Below are 11 crystals that contain aluminium with their volume per atom and formation energy, calculated with MACE-MPA-0 using MACE. Mean atomic masses were taken from the formulas rather than calculated.

```json
[
  {"crystal": "TiAlN", "structure": "P31m", "mean atomic mass (u)": 29.62, "volume per atom (Å³)": 11.5, "formation energy (eV/atom)": -0.9221},
  {"crystal": "Al4SbN3", "structure": "Cm", "mean atomic mass (u)": 33.96, "volume per atom (Å³)": 15.4, "formation energy (eV/atom)": -0.7820},
  {"crystal": "TiAl", "structure": "R-3m", "mean atomic mass (u)": 37.42, "volume per atom (Å³)": 16.6, "formation energy (eV/atom)": -0.2212},
  {"crystal": "Y2Sc4AlInN8", "structure": "P-1", "mean atomic mass (u)": 38.22, "volume per atom (Å³)": 12.2, "formation energy (eV/atom)": -1.4336},
  {"crystal": "Ce2AlRuO6", "structure": "P4/mmm", "mean atomic mass (u)": 50.43, "volume per atom (Å³)": 11.6, "formation energy (eV/atom)": -2.6626},
  {"crystal": "Al3In2AsP4", "structure": "R3m", "mean atomic mass (u)": 50.94, "volume per atom (Å³)": 23.4, "formation energy (eV/atom)": -0.4257},
  {"crystal": "Al4Ga3As7", "structure": "R3m", "mean atomic mass (u)": 60.11, "volume per atom (Å³)": 23.5, "formation energy (eV/atom)": -0.4295},
  {"crystal": "Al2Ga2Sb2PN", "structure": "P2", "mean atomic mass (u)": 60.24, "volume per atom (Å³)": 21.6, "formation energy (eV/atom)": -0.2240},
  {"crystal": "AlGaInAs3", "structure": "Cc", "mean atomic mass (u)": 72.72, "volume per atom (Å³)": 25.4, "formation energy (eV/atom)": -0.3470},
  {"crystal": "Al4Ir3", "structure": "C2/m", "mean atomic mass (u)": 97.80, "volume per atom (Å³)": 17.6, "formation energy (eV/atom)": -0.4888},
  {"crystal": "Al2In6Te7S", "structure": "Amm2", "mean atomic mass (u)": 104.26, "volume per atom (Å³)": 32.1, "formation energy (eV/atom)": -0.3705}
]
```

The volume per atom is largest for Al2In6Te7S (32.1 Å³) and smallest for TiAlN (11.5 Å³). Ordering the crystals by rising mean atomic mass puts them roughly in order of rising volume per atom too. Al4Ir3 and Al4Ga3As7 are an exception. Al4Ir3 has a higher mean atomic mass than Al4Ga3As7 (97.80 u and 60.11 u), but a smaller volume per atom (17.6 Å³ and 23.5 Å³). Ce2AlRuO6 and Al4SbN3 are another exception. Ce2AlRuO6 has the higher mean atomic mass (50.43 u against 33.96 u), yet its volume per atom is smaller than that of Al4SbN3: 11.6 Å³ against 15.4 Å³.